Calculated surface energy and mean nearest-neighbour distance of films with (100) faces

We calculate the surface energy and mean nearest-neighbour distance of 8 films with (100) faces with PET-OMat-S, using UPET, and collect the values in the table below.

```
crystal       crystal structure    film  surface energy (J/m²)  mean nearest-neighbour distance (Å)
InAu3(100)                 Pmmn   9.4 Å                   0.56                                2.939
Mg4ZnPd(100)               C2/m  15.1 Å                   0.66                                2.767
Ga5Mo2(100)              P4/mbm   4.6 Å                   1.34                                2.534
TaNbN(100)               P4/nmm   7.9 Å                   2.09                                2.135
VMnP(100)                P4/nmm   3.5 Å                   2.15                                2.404
CoNiCu(100)                C2/m  18.3 Å                   2.22                                2.453
MnP(100)                   Pnma  10.4 Å                   2.28                                2.280
RuB2(100)                  Pmmn  14.2 Å                   2.38                                1.905
```

Crystals with a higher surface energy tend to have a smaller mean nearest-neighbour distance, though the relation is not strict. Compared with TaNbN(100), CoNiCu(100) has a higher surface energy, 2.22 J/m² against 2.09 J/m², but a mean nearest-neighbour distance that is larger, 2.453 Å against 2.135 Å. InAu3(100) has the largest mean nearest-neighbour distance in the table, 2.939 Å, and RuB2(100) has the smallest, 1.905 Å.